Here we turn to 9 crystals that contain sulfur. Their band gaps, as listed in the table, come from calculations with mBJ performed in VASP. The structures used here are those obtained from a preceding relaxation with PBEsol. The mean atomic mass is not a calculated result. It follows directly from the chemical formula.

```
crystal     structure  mean atomic mass (u)  band gap (eV)
RbYS2            R-3m                  59.6          3.351
ZrHfV2S8           P1                  52.3          0.385
Pb5TeS4         I-4m2                 129.2          1.225
Sr3SO2          P-3m1                  54.5          3.761
Cd4HgSe4S         R3m                  99.8          1.262
Mn2SO          P2_1/m                  39.5          1.220
Zn7Se6S          Imm2                  68.8          2.890
Na2PtS2          Immm                  61.0          1.655
Pb6Te2Se3S         Pm                 147.3          0.934
```

No clear relation between band gap and mean atomic mass emerges from this table. At the upper end of the band gap values stands Sr3SO2 with 3.761 eV. The lower end is held by ZrHfV2S8, with 0.385 eV.